Calculated volume per atom, effective electron mass and lattice parameter c of 14 crystals of space group R32. Method PBEsol, program ABINIT 10.8.3.

```
crystal    volume per atom (Å³)  electron mass (mₑ)   c (Å)
GaInO3                    11.19                0.18  13.904
AlGaO3                     9.11                0.33  13.214
ScGaO3                    10.62                0.44  13.905
YAl2InO6                   9.99                0.35  12.715
YInO3                     13.60                0.32  14.974
LiTa2AgO6                 11.31                0.60  13.745
YAl2GaO6                   9.66                0.37  12.832
MgGeO3                     9.69                0.31  13.355
LaYAl2O6                  10.43                1.30  12.843
AlInO3                    10.57                0.26  13.597
MgTiO3                    10.15                2.09  13.606
LuYO3                     13.81                0.44  14.834
YAlO3                     11.29                0.49  13.749
YGaO3                     11.96                0.36  14.245
```

Volume per atom shows no clear dependence on effective electron mass among these crystals. YAlO3 0.49 mₑ, YGaO3 0.36 mₑ, YInO3 0.32 mₑ: only one element changes, down a group, and effective electron mass decreases each time.